Calculated minimum direct gap and effective hole mass of crystals that contain antimony

The following 16 crystals that contain antimony were calculated with PBEsol, using VASP. For each crystal the table shows the minimum direct gap and effective hole mass.

| crystal | structure | minimum direct gap (eV) | hole mass (mₑ) |
|---|---|---|---|
| AlB2Sb2As | P3m1 | 1.2 | 0.23 |
| Al4Ga4SbP7 | Pm | 0.4 | 0.23 |
| NaSbO2 | C2/c | 1.3 | 0.85 |
| SrCdSbF | P4/nmm | 0.7 | 0.28 |
| BaTaSbO6 | P312 | 2.7 | 1.86 |
| VBi2SbO8 | I-4 | 2.2 | 1.20 |
| NaLaMg4Sb4 | P2/m | 0.5 | 0.24 |
| Al3Sb2As | I-4m2 | 0.9 | 0.18 |
| Al4Ga4SbAs7 | Pm | 0.4 | 0.13 |
| Al3Ga3Sb2As3P | Cm | 1.0 | 0.16 |
| Al2GaIn2Sb5 | Cm | 0.3 | 0.06 |
| B5Sb3As2 | Imm2 | 0.7 | 0.23 |
| CsSb2Se4 | P-1 | 1.2 | 0.57 |
| Ta2SbAsO8 | P1 | 2.5 | 1.11 |
| B6Sb2AsP3 | Pm | 0.5 | 0.26 |
| CaTiSb2S6 | R3 | 0.7 | 0.55 |

The effective hole mass and the minimum direct gap tend to go together in this table: a larger effective hole mass usually comes with a larger minimum direct gap. Compare B6Sb2AsP3 with Al3Ga3Sb2As3P. Although B6Sb2AsP3 has the larger effective hole mass (0.26 mₑ versus 0.16 mₑ), its minimum direct gap of 0.5 eV is smaller than the 1.0 eV of Al3Ga3Sb2As3P. Whether all of these crystals can be made is not something these calculations show, and some of them exist only on paper.